**Calculated maximum atomic spin moment, gap between filled and empty levels and change in volume per atom for phosphorus-doped crystals**

Listed below are 10 phosphorus-doped crystals with their maximum atomic spin moment, gap between filled and empty levels and change in volume per atom. All values were calculated with HSE06 in the unnamed code.

| crystal | crystal structure | defect | max. spin moment of an atom (μB) | gap between filled and empty levels (eV) | change in volume (%) |
|---|---|---|---|---|---|
| CaMoO4 | I4_1/a | P-doped, cell of 24 atoms | 0.399 | 1.557 | 7.95 |
| Ca2Ga2O5 | Ima2 | P-doped, cell of 36 atoms | 0.380 | 1.812 | 6.94 |
| BeO | P4_2/mnm | P-doped, cell of 32 atoms | 0.305 | 2.031 | 6.76 |
| GeO2 | P4_12_12 | P-doped, cell of 24 atoms | 0.489 | 2.729 | 5.87 |
| AlAgO2 | Pna2_1 | P-doped, cell of 32 atoms | 0.295 | 0.932 | 3.86 |
| SrZrO3 | Pnma | P-doped, cell of 40 atoms | 0.489 | 1.628 | 3.39 |
| Sc2O3 | C2/m | P-doped, cell of 45 atoms | 0.426 | 1.388 | 2.98 |
| GaAgO2 | Pna2_1 | P-doped, cell of 32 atoms | 0.293 | 0.952 | 2.57 |
| LaCO | C2/m | P-doped, cell of 24 atoms | 0.216 | 0.997 | 2.42 |
| CsCuC2 | P4_2/mmc | P-doped, cell of 32 atoms | 0.270 | 0.851 | 1.38 |

The largest change in volume per atom in the table is found for P-doped CaMoO4 (7.95 %), and the smallest for P-doped CsCuC2 (1.38 %). The change in volume per atom and the gap between filled and empty levels broadly rise together: the crystals with a larger change in volume per atom mostly have a larger gap between filled and empty levels. This does not hold for P-doped CaMoO4 and P-doped GeO2. The change in volume per atom of P-doped CaMoO4 is larger (7.95 % against 5.87 %), but its gap between filled and empty levels is smaller, at 1.557 eV against 2.729 eV.